## Fermi velocities of crystals that contain silicon

Calculations with LDA in FLEUR provided the Fermi velocities of the 14 crystals that contain silicon in the table. Structural relaxation was carried out beforehand with PBEsol. The column of mean atomic masses follows from the formulas and requires no calculation of the crystals.

```
crystal	mean Fermi velocity (×10⁵ m/s)	mean atomic mass (u)
Ni3Si (Cu3Au type)	1.683	51.0
Mn2ReSi (Heusler)	2.740	81.0
Ti2SiGe (P-6m2)	2.970	49.1
CoPtSi2 (P4mm)	3.613	77.5
HfWSiC (R3m)	3.874	100.6
TiSi (Cmmm)	4.397	38.0
WSiC2 (P3m1)	4.593	59.0
SiSn (P-3m1)	4.757	73.4
HfTiSiC (R3m)	4.773	66.6
VSi2 (I4/mmm)	5.006	35.7
SiPbSb2 (R3m)	6.415	119.7
NiSi (rock salt)	7.991	43.4
TaSi2 (P6/mmm)	8.801	79.0
SiC (WC type)	10.713	20.0
```

The data give no indication of a systematic dependence of the Fermi velocity on the mean atomic mass.